**Crystals with the wurtzite structure: lattice parameter c and formation energy**

The table lists lattice parameter c and formation energy for 15 crystals with the wurtzite structure. All values were calculated with r2SCAN+D3(BJ) in VASP.

| crystal | c (Å) | formation energy (eV/atom) |
|---|---|---|
| CdSe | 7.054 | −0.725 |
| BeS | 5.637 | −1.260 |
| GaN | 5.176 | −0.727 |
| CuI | 6.950 | −0.344 |
| HgS | 6.821 | −0.233 |
| HgBr | 9.465 | −0.232 |
| LuS | 7.534 | −1.663 |
| HgI | 9.849 | −0.158 |
| SiC | 5.030 | −0.380 |
| AsS | 5.123 | 0.407 |
| HgF | 8.197 | −0.999 |
| CuS | 6.189 | −0.288 |
| CuSe | 6.557 | −0.143 |
| InN | 5.709 | −0.171 |
| ZnSe | 6.538 | −0.823 |

Compare the two ends. AsS shows the highest formation energy, 0.407 eV/atom. LuS shows the lowest formation energy, −1.663 eV/atom. In this table, lattice parameter c and formation energy show no clear relation. By lattice parameter c, BeS and InN are almost equal (5.637 Å and 5.709 Å). By formation energy, they are not: −1.260 eV/atom against −0.171 eV/atom.